# Calculated density of states near the Fermi level and volume per atom of crystals that contain platinum

The table below gives the density of states near the Fermi level and volume per atom of 9 crystals that contain platinum, as calculated with LDA in VASP 6.6.1.

```
crystal       structure  DOS within 0.2 eV of the Fermi level (states/eV per atom)  volume per atom (Å³)
Pd3Pt2Ge2Sn3       P3m1                                                       0.45                 19.39
GaInPt4           P-6m2                                                       0.29                 15.50
Hf2NiPtSi4           Pm                                                       0.34                 15.33
CoPtSi4            R-3m                                                       0.18                 13.95
PtRu               R-3m                                                       1.35                 13.95
CoNiPtSi6          Imm2                                                       0.15                 13.53
Ni2PdPtSi2         P3m1                                                       0.40                 12.79
Ni2PdPtO4          C2/m                                                       0.67                 10.17
FeCoPt2B4            Pm                                                       0.24                  9.13
```

The volume per atom ranges from 9.13 Å³ for FeCoPt2B4 to 19.39 Å³ for Pd3Pt2Ge2Sn3. No clear tendency is found when the density of states near the Fermi level is compared with the volume per atom in this set.